Below are density, maximum zone-centre phonon frequency without LO shift and mean nearest-neighbour distance of 8 crystals that contain aluminium. The values come from SevenNet-l3i5 calculations run in SevenNet 0.13.0.

| crystal | density (g/cm³) | max. phonon at Γ, no LO shift (cm⁻¹) | mean nearest-neighbour distance (Å) |
|---|---|---|---|
| AlCu (WC type) | 5.577 | 298.6 | 2.601 |
| Al3NiRhRu (P4mm) | 7.204 | 362.4 | 2.565 |
| Al7Co4Ni3 (P3m1) | 5.503 | 396.7 | 2.441 |
| La2ScAlO6 (R3) | 5.436 | 606.4 | 2.068 |
| Lu2AlGaO6 (R3) | 7.912 | 645.1 | 1.992 |
| La2LuAlO6 (R-3) | 7.402 | 681.2 | 2.059 |
| AlGaCu2O4 (P-3m1) | 5.546 | 759.7 | 1.897 |
| Al2GaBN4 (Cm) | 4.070 | 829.9 | 1.750 |

A larger mean nearest-neighbour distance generally goes with a lower maximum zone-centre phonon frequency without LO shift, though not in every case. Compare La2LuAlO6 and Lu2AlGaO6: mean nearest-neighbour distance is 2.059 Å and 1.992 Å, maximum zone-centre phonon frequency without LO shift is 681.2 cm⁻¹ and 645.1 cm⁻¹. So La2LuAlO6 has the larger mean nearest-neighbour distance but the higher maximum zone-centre phonon frequency without LO shift. The 3 crystals that contain gallium have a mean maximum zone-centre phonon frequency without LO shift of 744.9 cm⁻¹. The others average 469.1 cm⁻¹. The highest maximum zone-centre phonon frequency without LO shift in the table belongs to Al2GaBN4 (829.9 cm⁻¹), the lowest to AlCu (298.6 cm⁻¹).